### Computed maximum atomic spin moment and density of states near the Fermi level of crystals that contain strontium

Listed are 10 crystals that contain strontium with their maximum atomic spin moment and density of states near the Fermi level, as calculated in SIESTA with LDA. The crystal structures had been relaxed with r2SCAN beforehand.

```
crystal            max. spin moment of an atom (μB)  DOS within 0.2 eV of the Fermi level (states/eV per atom)
SrHfFe2O6 (R32)                                 3.0                                                       0.61
Sr2CrPbO6 (Fm-3m)                               1.8                                                       0.53
Sr2CaRuO6 (I4/m)                                1.1                                                       0.49
Sr2WMoO6 (Fm-3m)                                0.4                                                       0.38
Sr2TiCrO6 (Fm-3m)                               1.8                                                       0.35
BaSrZrVO6 (F-43m)                               0.8                                                       0.34
BaSrHfVO6 (F-43m)                               0.9                                                       0.34
Sr2TiVO6 (P4/mmm)                               0.5                                                       0.26
Sr2MnO3 (Immm)                                  3.1                                                       0.20
Sr2CrMoO6 (Fm-3m)                               2.2                                                       0.17
```

The largest maximum atomic spin moment was found for Sr2MnO3, at 3.1 μB. The smallest maximum atomic spin moment was that of Sr2WMoO6, at 0.4 μB. In this set, maximum atomic spin moment and density of states near the Fermi level appeared unrelated. A mean maximum atomic spin moment of 0.7 μB was found for the 3 crystals that contain vanadium, and of 1.9 μB for the others.